The table lists the density of states near the Fermi level and density of states at the Fermi level of 9 crystals of three elements, calculated with PBE in FLEUR MaX-R8.1. The crystal structures had been relaxed with PBEsol before these calculations. The mean atomic mass needs no calculation, since it follows from each formula.

| crystal | DOS within 0.2 eV of the Fermi level (states/eV per atom) | DOS at the Fermi level (states/eV per atom) | mean atomic mass (u) |
|---|---|---|---|
| Hg2TeS (R-3m) | 0.52 | 0.5 | 140.21 |
| BaRu2As2 (I4/mmm) | 0.34 | 0.3 | 97.86 |
| Ni3PdGe4 (Pm) | 0.29 | 0.3 | 71.63 |
| Zn2PdPt (Pmmm) | 0.20 | 0.2 | 108.06 |
| YSc2N3 (P-3m1) | 0.02 | 0.0 | 36.81 |
| FePbO2 (P4/mmm) | 0.55 | 1.1 | 73.76 |
| BaFe2As2 (I4/mmm) | 0.62 | 0.6 | 79.77 |
| MnFe2Co (P4/mmm) | 1.54 | 1.0 | 56.39 |
| CoNi2Si6 (Immm) | 0.15 | 0.1 | 38.31 |

In general, the density of states at the Fermi level increases with the density of states near the Fermi level, though not in every case. The trend does not always hold. BaFe2As2 has a higher density of states near the Fermi level than FePbO2 (0.62 states/eV per atom against 0.55 states/eV per atom), yet its density of states at the Fermi level is lower: 0.6 states/eV per atom compared with 1.1 states/eV per atom. At 1.1 states/eV per atom, the density of states at the Fermi level of FePbO2 is the highest in the table. At 0.0 states/eV per atom, that of YSc2N3 is the lowest.